## Calculated mean nearest-neighbour distance, elastic constant C12 and formation energy of crystals that contain aluminium

For 15 crystals that contain aluminium, the mean nearest-neighbour distance, elastic constant C12 and formation energy were calculated with LDA in SIESTA and are given below.

```
crystal	structure	mean nearest-neighbour distance (Å)	C12 (GPa)	formation energy (eV/atom)
AlMo3	Pm-3n	2.52	134	-0.251
LiAlGe	half-Heusler	2.56	32	-0.348
Al2AuPd	Heusler	2.67	154	-0.668
BaAlS2F	P4/mmm	2.38	47	-2.380
SrAlS2F	P4/mmm	2.32	66	-2.376
AlGaSe3	R32	2.51	63	-0.677
YAlAs2	P4/mmm	2.76	67	-0.808
AlRu2Mo	Heusler	2.61	234	-0.299
AlAgHg2Te4	I-42m	2.68	48	-0.194
AlAgTe2	I-42d	2.64	51	-0.238
InAlN2	P3m1	1.94	110	-1.031
NaAlTe2	I-42d	2.71	24	-0.668
Al2CuRh	Heusler	2.55	165	-0.646
AlNi	CsCl type	2.45	157	-0.721
AlAgGe	half-Heusler	2.63	80	0.125
```

In the table, NaAlTe2 has the lowest elastic constant C12, 24 GPa, and AlRu2Mo the highest, 234 GPa. No systematic dependence of the elastic constant C12 on the mean nearest-neighbour distance is apparent. Calculations of this kind say nothing about synthesisability. Some of the crystals listed are known only on paper.